The table gives calculated values for 7 crystals of space group Pm that contain iridium. It shows the maximum zone-centre phonon frequency without LO shift, Young's modulus, bulk modulus and lattice parameter c. We used PET-MAD-S 1.6 in UPET for all of them.

| crystal | max. phonon at Γ, no LO shift (cm⁻¹) | Young's modulus (GPa) | bulk modulus (GPa) | c (Å) |
|---|---|---|---|---|
| Pt3IrSi4 | 405.1 | 204.3 | 167 | 6.039 |
| Ti2IrMoSi4 | 469.7 | 170.4 | 166 | 6.075 |
| ZrIr3Si3Ge | 440.1 | 189.7 | 158 | 6.226 |
| Ti2PtIrSi4 | 475.3 | 118.4 | 147 | 6.468 |
| HfTiIr2Si4 | 477.4 | 117.9 | 127 | 6.508 |
| Al3Ga3Au2Ir2 | 350.0 | 145.1 | 134 | 7.417 |
| Ga3Au2Ir2Sn3 | 282.2 | 78.3 | 97 | 8.119 |

The lattice parameter c and the bulk modulus tend to move in opposite directions. A crystal with a larger lattice parameter c usually has a lower bulk modulus. Al3Ga3Au2Ir2 and HfTiIr2Si4 go against this trend. The lattice parameter c of Al3Ga3Au2Ir2 is larger (7.417 Å against 6.508 Å). But its bulk modulus is higher (134 GPa against 127 GPa). In the table, the lattice parameter c ranges from 6.039 Å for Pt3IrSi4 to 8.119 Å for Ga3Au2Ir2Sn3. So Ga3Au2Ir2Sn3 has the largest lattice parameter c and Pt3IrSi4 the smallest lattice parameter c.